Electron affinity, ionisation energy and band gap of films with (110) faces

The table below lists electron affinity, ionisation energy and band gap for 8 films with (110) faces. All values were calculated with HSE06@PBE in GPAW. Before these calculations, the structures were relaxed with LDA.

| crystal | crystal structure | film | electron affinity (eV) | ionisation energy (eV) | band gap (eV) |
|---|---|---|---|---|---|
| MgO(110) | zinc blende | 9.6 Å | 2.281 | 6.89 | 4.61 |
| CsKO(110) | half-Heusler | 9.3 Å | 1.033 | 3.36 | 2.32 |
| GaSb(110) | zinc blende | 4.3 Å | 3.631 | 5.09 | 1.46 |
| AgInTe2(110) | I-42d | 9.0 Å | 3.721 | 5.52 | 1.80 |
| NbBO4(110) | I4_1/amd | 8.7 Å | 4.221 | 9.08 | 4.86 |
| ZnTe(110) | zinc blende | 10.6 Å | 3.095 | 5.56 | 2.46 |
| RbBr(110) | CsCl type | 22.4 Å | 1.052 | 6.05 | 5.00 |
| Mg3Cd2O5(110) | – | 8 Å, Cd at the surface | 4.105 | 6.47 | 2.36 |

Crystals with a higher ionisation energy mostly have a larger band gap as well. It is a tendency, not a strict rule. MgO(110) and RbBr(110) go against this. MgO(110) has the higher ionisation energy, 6.89 eV against 6.05 eV. Yet its band gap is smaller, 4.61 eV against 5.00 eV. The ionisation energy of NbBO4(110) is the highest here, 9.08 eV. The ionisation energy of CsKO(110) is the lowest, 3.36 eV.